Crystals of space group P3m1 that contain selenium and their mean nearest-neighbour distance, density and formation energy

We calculate the mean nearest-neighbour distance, density and formation energy of 18 crystals of space group P3m1 that contain selenium with LDA in CP2K 2026.2, and the following table reports the results.

```
crystal      mean nearest-neighbour distance (Å)  density (g/cm³)  formation energy (eV/atom)
Zn6SeS5                                    2.307             4.55                     −0.8928
MgCdSe2                                    2.581             4.57                     −0.8479
Ge4TeSe3S4                                 2.493             5.28                     −0.2155
Cd2SeS                                     2.540             5.37                     −0.5918
In8Te2Se3S3                                2.633             5.52                     −0.4754
Ga3In5Se8                                  2.561             5.55                     −0.4988
Zn4TeSe3                                   2.442             5.61                     −0.5923
GaIn3Te2Se2                                2.664             5.70                     −0.3678
AlGe2SbSe5                                 2.665             5.76                     −0.3745
Cd4TeSe3                                   2.636             5.82                     −0.4736
Cd5HgTe4Se2                                2.705             6.27                     −0.3542
Cd4HgSe5                                   2.618             6.27                     −0.4588
Cd3HgTe2SeS                                2.629             6.30                     −0.3804
Sb4SeS                                     2.837             6.31                     −0.1113
Mo4Se5S3                                   2.450             6.50                     −0.8325
Mo4Te3Se3S2                                2.526             7.13                     −0.5582
GaBiTeSe2                                  2.793             7.32                     −0.2717
Hg4TeSe3                                   2.654             8.19                     −0.1673
```

The table shows a general tendency for the formation energy to rise as the mean nearest-neighbour distance rises. One exception concerns In8Te2Se3S3 and Ge4TeSe3S4: In8Te2Se3S3 has the larger mean nearest-neighbour distance, 2.633 Å compared with 2.493 Å, but its formation energy, −0.4754 eV/atom, is lower than the −0.2155 eV/atom of Ge4TeSe3S4. The mean nearest-neighbour distance spans a range from 2.307 Å for Zn6SeS5 to 2.837 Å for Sb4SeS.